**Table: work function, mean nearest-neighbour distance and density of states near the Fermi level of films with (110) faces**

This table covers 12 films with (110) faces. It shows work function, mean nearest-neighbour distance and density of states near the Fermi level. These were computed with LDA, using VASP 6.6.1.

| crystal | crystal structure | film | work function (eV) | mean nearest-neighbour distance (Å) | DOS within 0.2 eV of the Fermi level (states/eV per atom) |
|---|---|---|---|---|---|
| Co2NiSi6(110) | Immm | 12.2 Å | 5.13 | 2.27 | 0.307 |
| SrSi2(110) | I4_1/amd | 7.7 Å | 3.55 | 2.57 | 0.462 |
| Li(110) | fcc | 10.7 Å | 3.06 | 2.97 | 0.533 |
| Sn(110) | fcc | 8.4 Å | 4.30 | 3.12 | 0.644 |
| Ti2RhRu(110) | – | 9 Å, Rh at the surface | 4.75 | 2.57 | 0.645 |
| CoOsSb4(110) | P2/m | 8.5 Å | 4.83 | 2.47 | 0.683 |
| LaMgSi(110) | I4_1md | 7.7 Å | 3.58 | 2.70 | 0.686 |
| VN(110) | zinc blende | 10.8 Å | 4.85 | 1.84 | 0.812 |
| FeCo(110) | CsCl type | 3.9 Å | 5.15 | 2.30 | 0.847 |
| Fe2CoNi(110) | P4/mmm | 6.0 Å | 5.26 | 2.35 | 1.040 |
| W2Mo(110) | Cmme | 3.8 Å | 4.49 | 2.45 | 1.082 |
| MnRh(110) | CsCl type | 8.4 Å | 5.03 | 2.50 | 1.153 |

Sn(110) has the largest mean nearest-neighbour distance, at 3.12 Å. VN(110) has the smallest, at 1.84 Å. Crystals with a larger work function mostly have a smaller mean nearest-neighbour distance. Compare Fe2CoNi(110) with VN(110). Fe2CoNi(110) has the larger work function: 5.26 eV against 4.85 eV. Its mean nearest-neighbour distance is larger, though: 2.35 Å against 1.84 Å. Compare CoOsSb4(110) and VN(110). The work function is almost equal (4.83 eV, 4.85 eV). The mean nearest-neighbour distance is not (2.47 Å, 1.84 Å).